For 15 crystals of two elements, the band gaps were calculated with PBE+D3, using GPAW, and the results are collected in the following table. Before the values were computed, the structures were relaxed with PBE+D3(BJ). It should be kept in mind that the mean atomic mass depends only on the formula and is not a computed result.

| crystal | structure | band gap (eV) | mean atomic mass (u) |
|---|---|---|---|
| HC | P-3m1 | 3.902 | 6.51 |
| CuCl2 | P4/mmm | 0.000 | 44.82 |
| CuCl2 | fluorite | 0.000 | 44.82 |
| AsP2 | P2_1/m | 0.000 | 45.62 |
| AsP2 | C2/m | 0.000 | 45.62 |
| SbCl3 | R-3 | 3.322 | 57.03 |
| CdCl2 | CdI2 type | 3.539 | 61.10 |
| InS | R3m | 0.734 | 73.44 |
| SbAs7 | Pm | 0.000 | 80.78 |
| SbBr3 | R-3 | 2.259 | 90.37 |
| SnSe2 | P6_3/mmc | 0.000 | 92.22 |
| Sb2Se3 | Pnma | 0.781 | 96.09 |
| InSe | C2/m | 0.551 | 96.90 |
| SbI3 | R-3 | 1.996 | 125.62 |
| AuBr | P4_2/ncm | 1.522 | 138.44 |

If the crystals are sorted by mean atomic mass, the values of band gap show no recognisable trend.